The table below holds 11 crystals of space group Pm. Its columns give the density of states near the Fermi level and mean nearest-neighbour distance. The values come from calculations with PBE in CP2K.

| crystal | DOS within 0.2 eV of the Fermi level (states/eV per atom) | mean nearest-neighbour distance (Å) |
|---|---|---|
| NiPt2IrSi4 | 0.26 | 2.3970 |
| Ti3VSi4 | 0.55 | 2.4689 |
| CoNi2IrGe4 | 0.34 | 2.3921 |
| ZrTi2MoSi4 | 0.56 | 2.5084 |
| Ni3PtSi2Pb2 | 0.38 | 2.4364 |
| TiCoPt2Si4 | 0.38 | 2.4074 |
| NbW2Mo | 0.43 | 2.7623 |
| NiPt2RuSi4 | 0.41 | 2.4023 |
| GaIn3Ag3Sb | 0.38 | 2.8571 |
| ZrNiPt2Ge4 | 0.54 | 2.5160 |
| Ni2PdSi4Ge | 0.36 | 2.3495 |

Of all crystals in the table, ZrTi2MoSi4 has the highest density of states near the Fermi level, at 0.56 states/eV per atom. The lowest density of states near the Fermi level belongs to NiPt2IrSi4, at 0.26 states/eV per atom. The density of states near the Fermi level and the mean nearest-neighbour distance tend to go together. A higher density of states near the Fermi level mostly comes with a larger mean nearest-neighbour distance. Ti3VSi4 and GaIn3Ag3Sb do not fit the tendency. Ti3VSi4 has a higher density of states near the Fermi level (0.55 states/eV per atom, against 0.38 states/eV per atom for GaIn3Ag3Sb). Its mean nearest-neighbour distance is smaller all the same (2.4689 Å, against 2.8571 Å). The 3 crystals that contain titanium have a mean density of states near the Fermi level of 0.50 states/eV per atom. The others have a mean of 0.39 states/eV per atom.